The values in this table are volume per atom, transverse speed of sound, formation energy and maximum zone-centre phonon frequency without LO shift for 13 crystals that contain silicon, calculated in UPET 0.3.1 at the PET-MAD-S 1.6 level.

| crystal | structure | volume per atom (Å³) | transverse speed of sound (km/s) | formation energy (eV/atom) | max. phonon at Γ, no LO shift (cm⁻¹) |
|---|---|---|---|---|---|
| MoSi3C4 | P3m1 | 10.943 | 5.381 | −0.052 | 838 |
| Hf3Si3N8 | R3 | 11.582 | 3.284 | −1.346 | 913 |
| Hf2SiN4 | I-42d | 12.183 | 3.399 | −1.635 | 851 |
| Si4GeC3 | P-43m | 12.538 | 5.964 | 0.161 | 704 |
| W3MoSi7Ge | Cm | 13.526 | 4.264 | −0.291 | 437 |
| TiW2MoSi5 | Cm | 13.860 | 3.810 | −0.313 | 415 |
| TaWSi3Ge | Cm | 14.257 | 3.748 | −0.242 | 367 |
| ZrTiPt2Si4 | Pm | 15.111 | 2.602 | −0.657 | 384 |
| TiNbSi2 | R-3m | 16.442 | 3.273 | −0.392 | 404 |
| SiGe3 | P-4m2 | 22.131 | 3.011 | 0.003 | 389 |
| Si3Ge4Pb | R3m | 23.757 | 2.666 | 0.136 | 398 |
| Si6SnPb | R3m | 23.972 | 2.965 | 0.219 | 456 |
| SiSnPb | P3m1 | 31.563 | 1.701 | 0.340 | 336 |

Crystals with a larger volume per atom tend to have a lower maximum zone-centre phonon frequency without LO shift, though this is a tendency rather than a strict rule. Si6SnPb and TaWSi3Ge are a case where the trend breaks. Although Si6SnPb has the larger volume per atom, at 23.972 Å³ versus 14.257 Å³, its maximum zone-centre phonon frequency without LO shift is higher, at 456 cm⁻¹ versus 367 cm⁻¹. Hf3Si3N8 has the highest maximum zone-centre phonon frequency without LO shift, at 913 cm⁻¹, while SiSnPb has the lowest, at 336 cm⁻¹.